Crystals that contain tantalum: volume per atom, density and formation energy

For 16 crystals that contain tantalum, we calculate the volume per atom, density and formation energy with PBE, running the calculations in CP2K, and collect the results in the table below.

| crystal | volume per atom (Å³) | density (g/cm³) | formation energy (eV/atom) |
|---|---|---|---|
| Ta2NbVN4 (Amm2) | 10.41 | 11.201 | -1.2116 |
| Ta2Mo2CN3 (C2/m) | 10.41 | 12.116 | -0.6865 |
| TiTa4WC6 (P3m1) | 10.79 | 13.178 | -0.6167 |
| Ta4WMoC6 (P3m1) | 10.82 | 13.756 | -0.4258 |
| Hf2TiTaNbC5 (Imm2) | 11.51 | 10.662 | -0.9084 |
| TiTaNbCo9 (P4mm) | 11.82 | 9.976 | -0.1753 |
| Sc3TaO7 (C222_1) | 11.86 | 5.447 | -3.3252 |
| TaRh6W (P4/mmm) | 14.63 | 13.932 | -0.4112 |
| Ti2TaNbRu4 (P4/mmm) | 15.40 | 10.432 | -0.5010 |
| TaAl10Co (R-3) | 15.47 | 4.559 | -0.1322 |
| Ta4Al11Rh (C222) | 15.83 | 7.366 | -0.3311 |
| TaAl5 (R-3c) | 16.31 | 5.359 | -0.1937 |
| ZrTaCu2 (Pmma) | 16.43 | 10.091 | 0.0407 |
| Ta2W3 (C2/m) | 16.72 | 18.138 | -0.0669 |
| TaP4 (P4/mmm) | 16.86 | 6.003 | -0.2441 |
| Ta3SbS10 (P4mm) | 38.51 | 3.034 | -0.3253 |

Crystals with a larger volume per atom mostly have a higher formation energy as well. With a volume per atom of 11.86 Å³, Sc3TaO7 outranks TiTa4WC6 at 10.79 Å³. Its formation energy, however, comes out lower: -3.3252 eV/atom for Sc3TaO7 against -0.6167 eV/atom for TiTa4WC6.

A further counterexample comes from Ta4Al11Rh and TiTaNbCo9. Ta4Al11Rh carries the larger volume per atom (15.83 Å³ against 11.82 Å³), and still its formation energy comes out lower, at -0.3311 eV/atom compared with -0.1753 eV/atom for TiTaNbCo9. With a volume per atom of 11.82 Å³ against 11.86 Å³, TiTaNbCo9 and Sc3TaO7 look alike, yet their formation energies differ clearly: -0.1753 eV/atom for TiTaNbCo9, -3.3252 eV/atom for Sc3TaO7. Between Sc3TaO7, at -3.3252 eV/atom, and ZrTaCu2, at 0.0407 eV/atom, lie the formation energies of all the other crystals.